Crystals of two elements: density and volume per atom

I calculated the density and volume per atom of 8 crystals of two elements with PBEsol. The program used was the unnamed code. The results are collected in the table. The mean atomic mass column was not calculated. It comes from the formula of each crystal.

\begin{tabular}{lrrrr}
\hline
crystal & structure & density (g/cm³) & mean atomic mass (u) & volume per atom (Å³) \\
\hline
Ti5Si & R32 & 4.7 & 44.6 & 15.7 \\
YB & rock salt & 4.5 & 49.9 & 18.5 \\
CsH & rock salt & 3.6 & 67.0 & 30.5 \\
SnO & litharge & 6.9 & 67.4 & 16.2 \\
MgI & P4/nmm & 3.8 & 75.6 & 33.4 \\
InPd & CsCl type & 10.7 & 110.6 & 17.1 \\
BiO & R3m & 8.9 & 112.5 & 20.9 \\
W2C & P-3m1 & 17.4 & 126.6 & 12.1 \\
\hline
\end{tabular}

Among these crystals, the volume per atom is largest for MgI, with 33.4 Å³. It is smallest for W2C, with 12.1 Å³. In most cases, a higher density goes with a smaller volume per atom.

One exception can be seen when InPd is compared with Ti5Si. InPd has the higher density, 10.7 g/cm³ against 4.7 g/cm³. But its volume per atom is larger, 17.1 Å³ against 15.7 Å³. InPd is denser than Ti5Si. This happens although InPd has the larger volume per atom. Its mean atomic mass of 110.6 u is higher than the 44.6 u of Ti5Si. That mass difference is the whole explanation.